**Calculated birefringence, minimum optical phonon frequency, electronic permittivity and volume per atom of crystals of space group P4/mmm that contain oxygen**

The table collects calculated birefringence, minimum optical phonon frequency, electronic permittivity and volume per atom for 6 crystals of space group P4/mmm that contain oxygen. The method was PBEsol, and the unnamed program.

| crystal | birefringence, extraordinary less ordinary index | min. optical phonon at Γ (cm⁻¹) | electronic relative permittivity | volume per atom (Å³) |
|---|---|---|---|---|
| ZrHfO4 | 0.0021 | -213 | 5.62 | 10.76 |
| ZrHfPb2O6 | -0.0008 | -128 | 6.87 | 14.09 |
| Ba2ZrSnO6 | 0.0052 | 83 | 4.80 | 14.31 |
| Ba2ZrGeO6 | -0.0278 | -143 | 5.09 | 13.32 |
| SrCaZr2O6 | -0.0002 | -158 | 4.66 | 13.92 |
| LuAl2BiO6 | -0.0482 | -248 | 6.08 | 10.17 |

No crystal in the table exceeds Ba2ZrSnO6 in minimum optical phonon frequency, which reaches 83 cm⁻¹ there, and none falls below LuAl2BiO6, at -248 cm⁻¹. By and large, volume per atom and minimum optical phonon frequency rise together in this table, with a larger volume per atom usually meaning a higher minimum optical phonon frequency. Not every pair fits, however. For SrCaZr2O6 and Ba2ZrGeO6 the volume per atom is 13.92 Å³ and 13.32 Å³, and the minimum optical phonon frequency is -158 cm⁻¹ and -143 cm⁻¹, so the larger volume per atom here goes with the lower minimum optical phonon frequency. In the table, a negative frequency stands for an imaginary one. An imaginary frequency shows that the structure is not stable in this form. Not every crystal considered here is necessarily one that can be made. Calculations of this type do not decide the question, and some of the crystals exist only on paper.